The table below lists the density, mean nearest-neighbour distance and maximum zone-centre phonon frequency without LO shift of 11 crystals of space group P-6m2 that contain platinum, as calculated with PET-MAD-S 1.6 in UPET 0.3.1. It should be kept in mind that the mean atomic mass depends only on the formula and is not a computed result.

| crystal | density (g/cm³) | mean nearest-neighbour distance (Å) | mean atomic mass (u) | max. phonon at Γ, no LO shift (cm⁻¹) |
|---|---|---|---|---|
| Pt4Si3Ge3 | 10.6 | 2.5046 | 108 | 288.94 |
| Pt4Si3Sn3 | 10.7 | 2.6019 | 122 | 257.77 |
| PtRu9 | 13.4 | 2.6341 | 110 | 249.74 |
| Pt9Mo | 19.9 | 2.7535 | 185 | 239.70 |
| ZnAu5Pt6 | 19.0 | 2.7573 | 185 | 237.57 |
| Pt4GePb | 17.3 | 2.6687 | 177 | 187.62 |
| HfPt4Ge | 17.5 | 2.6514 | 172 | 180.19 |
| BaPtSb | 8.4 | 2.9600 | 151 | 176.48 |
| BaInPt | 8.3 | 2.9954 | 149 | 158.39 |
| Ba2AuPtAs2 | 8.5 | 2.8524 | 136 | 152.20 |
| BaPtPb | 9.6 | 3.0443 | 180 | 128.85 |

If the crystals are compared pairwise, the one with the larger mean nearest-neighbour distance mostly has the lower maximum zone-centre phonon frequency without LO shift. The trend does not hold for Pt9Mo and HfPt4Ge: although Pt9Mo has the larger mean nearest-neighbour distance of the two (2.7535 Å against 2.6514 Å), its maximum zone-centre phonon frequency without LO shift of 239.70 cm⁻¹ is higher than the 180.19 cm⁻¹ of HfPt4Ge.

The crystals PtRu9 and HfPt4Ge have nearly the same mean nearest-neighbour distance (2.6341 Å and 2.6514 Å), yet their values of maximum zone-centre phonon frequency without LO shift differ clearly: 249.74 cm⁻¹ against 180.19 cm⁻¹. Of the crystals listed, Pt4Si3Ge3 has the highest maximum zone-centre phonon frequency without LO shift (288.94 cm⁻¹), while BaPtPb has the lowest maximum zone-centre phonon frequency without LO shift (128.85 cm⁻¹).